Crystals that contain arsenic, calculated elastic constant C12, elastic constant C44 and elastic constant C33

Each row gives elastic constant C12, elastic constant C44 and elastic constant C33 for one of 15 crystals that contain arsenic. The values come from PET-OMat-S calculations in UPET 0.3.1.

```
crystal	C12 (GPa)	C44 (GPa)	C33 (GPa)
Al3CuAs2S2 (P-4m2)	28.6	48.50	100.2
GaInAs2 (P3m1)	34.4	24.56	111.3
GaBAsN (R3m)	57.9	64.83	340.4
NaMgAs (P4/nmm)	6.7	15.23	60.6
InAs (wurtzite)	35.0	21.41	98.3
ZrAs (P6_3/mmc)	75.8	105.31	187.6
In6SbAsP2N2 (P3m1)	41.9	20.68	118.1
CeIn2As2 (P-3m1)	69.9	21.60	78.4
Ga3In3Sb2As4 (P3m1)	30.0	22.94	94.4
Ca2AlCd2As (P-6)	28.1	33.12	67.8
Cs6AsP (P-6m2)	8.4	3.38	22.8
CuRhAs (P-62m)	147.8	4.70	147.2
Al2In5As3P4 (R3m)	37.2	27.28	116.4
Co2Cu2AsP (P4mm)	155.9	13.30	241.7
Al3Ga2SbAs4 (I-4m2)	22.4	45.62	92.7
```

The elastic constant C12 and the elastic constant C33 tend to increase together in this table. Compare CeIn2As2 with GaInAs2. The elastic constant C12 is 69.9 GPa for CeIn2As2 and 34.4 GPa for GaInAs2. The elastic constant C33 is 78.4 GPa for CeIn2As2 and 111.3 GPa for GaInAs2, so CeIn2As2 has the lower elastic constant C33 despite its higher elastic constant C12. The elastic constant C12 ranges from 6.7 GPa for NaMgAs to 155.9 GPa for Co2Cu2AsP.